Density and volume per atom across crystals that contain hydrogen

The rows hold 9 crystals that contain hydrogen. Their density and volume per atom are calculated values, obtained with MS2 in VASP. The mean atomic masses need no calculation. The formulas fix them.

| crystal | mean atomic mass (u) | density (g/cm³) | volume per atom (Å³) |
|---|---|---|---|
| Cs2HI (P4/mbm) | 98.4 | 3.788 | 43.146 |
| CuBiH4 (R-3m) | 46.1 | 7.616 | 10.050 |
| ZrHClO (Pmm2) | 35.9 | 4.301 | 13.868 |
| NbH2 (fluorite) | 31.6 | 6.777 | 7.753 |
| YH2 (fluorite) | 30.3 | 4.329 | 11.626 |
| SrH2 (fluorite) | 29.9 | 2.960 | 16.763 |
| TiNbH4 (P4/mmm) | 24.1 | 5.387 | 7.439 |
| Ti3NbH8 (Pm-3m) | 20.4 | 4.646 | 7.284 |
| TiH2 (fluorite) | 16.6 | 3.875 | 7.125 |

- The volume per atom ranges from 7.125 Å³ for TiH2 to 43.146 Å³ for Cs2HI.
- Where the volume per atom is larger, the mean atomic mass is mostly higher too.
- SrH2 and CuBiH4 go against this. SrH2 has the larger volume per atom (16.763 Å³ against 10.050 Å³) but the lower mean atomic mass (29.9 u against 46.1 u).